Below are the density of states near the Fermi level and work function of 11 films with (110) faces that contain indium, each obtained from a PBE calculation in Quantum ESPRESSO.

| crystal | crystal structure | film | DOS within 0.2 eV of the Fermi level (states/eV per atom) | work function (eV) |
|---|---|---|---|---|
| In2Ni3Bi2(110) | C2/m | 7.9 Å | 0.601 | 4.118 |
| In2Sb(110) | – | 15 Å, Sb at the surface | 0.578 | 4.604 |
| In4Au(110) | Ccce | 5.7 Å | 0.574 | 4.029 |
| InAu2Sn2Bi(110) | – | 9 Å, Bi at the surface | 0.540 | 4.115 |
| InP(110) | – | 10 Å, In at the surface | 0.514 | 4.620 |
| In(110) | – | 15 Å, In at the surface | 0.442 | 3.847 |
| GaInSe2(110) | P4/mmm | 8.6 Å | 0.409 | 4.582 |
| Zr2InTlC2N2(110) | – | 9 Å, Tl at the surface | 0.375 | 3.240 |
| In2B5N7(110) | – | 9 Å, In at the surface | 0.233 | 4.087 |
| Li2InAgO2(110) | – | 9 Å, Ag at the surface | 0.197 | 4.288 |
| Li2InAuO2(110) | – | 9 Å, Au at the surface | 0.188 | 4.554 |

Li2InAuO2(110) sits at the bottom in density of states near the Fermi level with 0.188 states/eV per atom. In2Ni3Bi2(110) sits at the top with 0.601 states/eV per atom. Sorting by the work function gives no recognizable order in the density of states near the Fermi level. In2Sb(110) (4.604 eV) and GaInSe2(110) (4.582 eV) match in work function. Their density of states near the Fermi level differs: 0.578 states/eV per atom for In2Sb(110), 0.409 states/eV per atom for GaInSe2(110).